## Table of density of states near the Fermi level, maximum zone-centre phonon frequency without LO shift and product of resistivity and mean free path for crystals of space group R3m

The table lists the density of states near the Fermi level, maximum zone-centre phonon frequency without LO shift and product of resistivity and mean free path of 13 crystals of space group R3m, calculated with PBEsol in the unnamed plane-wave code.

| crystal | DOS within 0.2 eV of the Fermi level (states/eV per atom) | max. phonon at Γ, no LO shift (cm⁻¹) | resistivity × mean free path (×10⁻¹⁶ Ω m²) |
|---|---|---|---|
| NbAlC | 0.21 | 638.05 | 19.4 |
| TiTaVC2 | 0.42 | 683.62 | 18.2 |
| ZrNbMoC2 | 0.30 | 632.65 | 17.7 |
| Hf2PC | 0.48 | 585.57 | 16.8 |
| TaGeC2 | 0.34 | 630.50 | 15.8 |
| WGeC2 | 0.34 | 662.26 | 15.4 |
| ZrHfC | 0.50 | 590.20 | 14.5 |
| RuWN | 0.48 | 539.20 | 12.5 |
| HfMoC | 0.64 | 656.29 | 12.4 |
| ZrNbC | 0.67 | 623.63 | 10.9 |
| TiTaC | 0.67 | 690.84 | 10.1 |
| TaMoN | 0.59 | 629.52 | 9.2 |
| TaVMoC2 | 0.62 | 675.84 | 8.0 |

Sorted by density of states near the Fermi level, the crystals fall roughly into the reverse order by product of resistivity and mean free path. A higher density of states near the Fermi level usually comes with a smaller product of resistivity and mean free path. ZrNbC and TaVMoC2 run against this tendency. Although the density of states near the Fermi level of ZrNbC is higher, 0.67 states/eV per atom as against 0.62 states/eV per atom, its product of resistivity and mean free path (10.9 ×10⁻¹⁶ Ω m²) is larger than that of TaVMoC2 (8.0 ×10⁻¹⁶ Ω m²). NbAlC has the largest product of resistivity and mean free path in the table (19.4 ×10⁻¹⁶ Ω m²). The smallest product of resistivity and mean free path is found for TaVMoC2 (8.0 ×10⁻¹⁶ Ω m²).

Such calculations leave open whether all these crystals can be made. Several of them exist only on paper.